The table lists the formation energy, maximum zone-centre phonon frequency without LO shift and density of 18 crystals of space group P-3m1, calculated with SevenNet-l3i5 in SevenNet 0.13.0.

\begin{tabular}{lrrr}
\hline
crystal & formation energy (eV/atom) & max. phonon at Γ, no LO shift (cm⁻¹) & density (g/cm³) \\
\hline
AlAg & -0.0337 & 284 & 6.594 \\
KTlI2 & -1.1820 & 100 & 4.522 \\
ZrAl2PbO6 & -2.4833 & 802 & 5.893 \\
Ir2Si3 & -0.4925 & 325 & 10.279 \\
LaLuAl2O6 & -3.1808 & 810 & 6.156 \\
TaMo2N3 & -0.4681 & 541 & 10.739 \\
Ag3Bi2SbTe6 & -0.1413 & 132 & 7.615 \\
LuGa2BiO6 & -2.1071 & 662 & 7.922 \\
ZnCu2SiO4 & -1.0381 & 743 & 5.399 \\
Hf2NbO6 & -3.0396 & 559 & 9.293 \\
Cs4PtIrF12 & -2.2344 & 540 & 5.254 \\
Ba2SrHf3O9 & -3.3754 & 790 & 7.882 \\
GaInBi2O6 & -1.0676 & 514 & 7.615 \\
Hf8Al4CN3 & -1.0200 & 532 & 10.125 \\
Hf2AlC3 & -0.4336 & 663 & 9.796 \\
Ba3MgNb2O9 & -2.8606 & 750 & 5.942 \\
Sc2AlN3 & -1.6513 & 784 & 4.208 \\
SrSn2Sb2 & -0.3020 & 124 & 5.551 \\
\hline
\end{tabular}

In this table, the formation energy and the density are not related in any clear way. Among the crystals, 4 contain hafnium. Their densities average 9.274 g/cm³, those of the others 6.692 g/cm³. No crystal here exceeds TaMo2N3 in density, and none falls below Sc2AlN3.

Some of these crystals exist only on paper, and calculations of this kind do not reveal which of them can be made.